Density, volume per atom and minimum direct gap of crystals that contain germanium

This screening covered 9 crystals that contain germanium. Their density, volume per atom and minimum direct gap were computed with AM05 in SIESTA 5.4.2 and are collected in the table.

```
crystal,structure,density (g/cm³),volume per atom (Å³),minimum direct gap (eV)
Si3GeO8,R3m,2.141,18.4,4.61
Si14GeSn,P-42m,2.865,21.2,0.24
TiGe2O6,C222,3.008,17.7,3.92
GeSe2,I-42d,4.429,28.8,1.57
ZrSi2GeO8,Cmm2,5.047,9.5,2.08
SiGeSn2O8,Cmm2,6.087,10.6,0.88
Zn2GeSnO6,R3,6.541,10.6,1.19
Hf2SiGe3N8,Cm,7.694,11.0,1.05
HfGeO4,I4_1/a,8.448,10.3,4.06
```

HfGeO4 has the highest density in the set, at 8.448 g/cm³, while the lowest density belongs to Si3GeO8, at 2.141 g/cm³. On the whole, the higher the density, the smaller the volume per atom. The rule does not hold for every pair. Although Hf2SiGe3N8 has the higher density (7.694 g/cm³, compared with 5.047 g/cm³ for ZrSi2GeO8), its volume per atom of 11.0 Å³ is larger than the 9.5 Å³ of ZrSi2GeO8. Although Hf2SiGe3N8 has the larger volume per atom, it is the denser of the two because its atoms are heavier on average, at 51.1 u against 29.0 u for ZrSi2GeO8. GeSe2 and Si3GeO8 also go against the tendency: GeSe2 has the higher density (4.429 g/cm³ against 2.141 g/cm³), yet its volume per atom is larger than that of Si3GeO8 (28.8 Å³ against 18.4 Å³). The larger volume per atom of GeSe2 is more than made up for by the mass of its atoms. With a mean atomic mass of 76.9 u, against 23.7 u for Si3GeO8, GeSe2 ends up the denser of the two.